**Density and volume per atom for a set of crystals that contain zinc**

The following values of density and volume per atom were calculated for 7 crystals that contain zinc with PBE, using the unnamed plane-wave code. The mean atomic mass in the table is taken from the chemical formula, not from the calculations.

```
crystal                   density (g/cm³)  mean atomic mass (u)  volume per atom (Å³)
ZnPb2 (P6/mmm)                        9.3                   160                  28.5
ZnBr2 (fluorite)                      4.8                    75                  25.8
Zn3Se2S (P6_3mc)                      4.8                    64                  22.4
Zn3SnN2 (Immm)                        5.6                    57                  16.8
ZnGe2N (P6/mmm)                       5.2                    56                  18.0
Zn2S (P-62m)                          5.1                    54                  17.7
KZnF3 (cubic perovskite)              3.8                    32                  14.1
```

At 28.5 Å³, the volume per atom of ZnPb2 is the largest in the set. That of KZnF3, 14.1 Å³, is the smallest. Where the volume per atom is larger, the mean atomic mass is usually higher as well. ZnGe2N and Zn3SnN2 run against this tendency: ZnGe2N has the larger volume per atom (18.0 Å³ against 16.8 Å³), yet its mean atomic mass is lower (56 u against 57 u).

PBE usually gives volumes slightly larger than measured, and therefore densities slightly too low.